# Crystals that contain lanthanum: degree of spin polarisation near the Fermi level and mean nearest-neighbour distance

For 19 crystals that contain lanthanum, the degree of spin polarisation near the Fermi level and mean nearest-neighbour distance were calculated at the PBEsol level using VASP 6.6.1. The results are collected in the following table. The mean atomic mass column is derived from the formula of each crystal, not calculated.

| crystal | mean atomic mass (u) | degree of spin polarisation (%) | mean nearest-neighbour distance (Å) |
|---|---|---|---|
| LaTiAl2O6 (Imm2) | 33.7 | 100 | 1.942 |
| LaAl2FeO6 (P4/mmm) | 34.5 | 84 | 1.981 |
| LaScFe2O6 (R32) | 39.2 | 71 | 1.984 |
| CaLaCo2O6 (Fm-3m) | 39.3 | 82 | 2.026 |
| LaEuNi2O6 (P4/mmm) | 50.4 | 75 | 2.030 |
| La2VZnO6 (P4/mmm) | 49.0 | 76 | 2.053 |
| LaRuBi2O6 (R3) | 75.4 | 94 | 2.138 |
| LaCo2P2 (I4/mmm) | 63.7 | 36 | 2.371 |
| LaCoAs3 (C2/m) | 84.5 | 18 | 2.418 |
| La2AlFeS6 (Fm-3m) | 55.3 | 68 | 2.444 |
| La2VMnS6 (Fm-3m) | 57.6 | 58 | 2.471 |
| LaMn3Si2 (P6/mmm) | 60.0 | 35 | 2.513 |
| LaCrGe3 (P6_3/mmc) | 81.8 | 57 | 2.593 |
| La2MnGa6 (Fm-3m) | 83.5 | 5 | 2.645 |
| LaCrSi (P4/nmm) | 73.0 | 34 | 2.663 |
| LaMnAu2 (P4/mmm) | 146.9 | 23 | 2.870 |
| LaMnAg2 (P4/mmm) | 102.4 | 20 | 2.874 |
| LaNdCl6 (P-6) | 62.0 | 100 | 2.880 |
| LaSm (P4/mmm) | 144.6 | 71 | 3.600 |

In general, the higher the degree of spin polarisation near the Fermi level, the lower the mean atomic mass, although the trend is not strict. Compare LaNdCl6 and LaScFe2O6: the degree of spin polarisation near the Fermi level is 100 % for LaNdCl6 and 71 % for LaScFe2O6, so LaNdCl6 has the higher degree of spin polarisation near the Fermi level. Its mean atomic mass, however, is higher: 62.0 u against 39.2 u. Averaged over the 5 crystals that contain manganese, the degree of spin polarisation near the Fermi level is 28 %, compared with 69 % for the remaining crystals.